## Properties of crystals that contain phosphorus: volume per atom and density

Listed here are volume per atom and density for 11 crystals that contain phosphorus. The values were obtained from calculations with PBE in the unnamed plane-wave code. The mean atomic mass is not a calculated result. It follows directly from the chemical formula.

\begin{tabular}{lrrrr}
\hline
crystal & structure & volume per atom (Å³) & density (g/cm³) & mean atomic mass (u) \\
\hline
MgBPS4 & F-43m & 28.95 & 1.6 & 28 \\
Ca2P & P6/mmm & 29.64 & 2.1 & 37 \\
GaCuP & P4/mmm & 18.77 & 4.8 & 55 \\
AlBSb3P2 & Pmm2 & 22.57 & 4.9 & 66 \\
Rb2Zn2P & P-3m1 & 36.39 & 3.0 & 67 \\
In3PS3 & P6mm & 22.75 & 4.9 & 67 \\
Ba3CrP4 & P-43m & 55.69 & 2.2 & 73 \\
Rb4P & P4/mmm & 60.37 & 2.1 & 75 \\
TaCuP2 & R-3m & 17.64 & 7.2 & 77 \\
Nb3P & I4/mmm & 16.51 & 7.8 & 77 \\
TaTl3P2 & P-3m1 & 25.62 & 9.2 & 143 \\
\hline
\end{tabular}

In general, the density is lower where the volume per atom is larger. Not all crystals follow this pattern. For Ba3CrP4, the volume per atom is 55.69 Å³ and thus larger than the 28.95 Å³ of MgBPS4, while the density of Ba3CrP4 (2.2 g/cm³) is higher than that of MgBPS4 (1.6 g/cm³). Density is mean atomic mass divided by volume per atom. For Ba3CrP4, the mean atomic mass is 73 u, against 28 u for MgBPS4, and this difference outweighs the larger volume per atom of Ba3CrP4. Ba3CrP4 is therefore the denser. Against the tendency as well, a density of 9.2 g/cm³ is computed for TaTl3P2, which is higher than the 4.8 g/cm³ of GaCuP, although the volume per atom of TaTl3P2 (25.62 Å³) is larger than that of GaCuP (18.77 Å³). That TaTl3P2 is denser than GaCuP despite a larger volume per atom is due to the mass of its atoms. On average they weigh 143 u, compared with 55 u in GaCuP, and density is mean atomic mass over volume per atom. At the top of the range in volume per atom stands Rb4P with 60.37 Å³. At the bottom stands Nb3P with 16.51 Å³.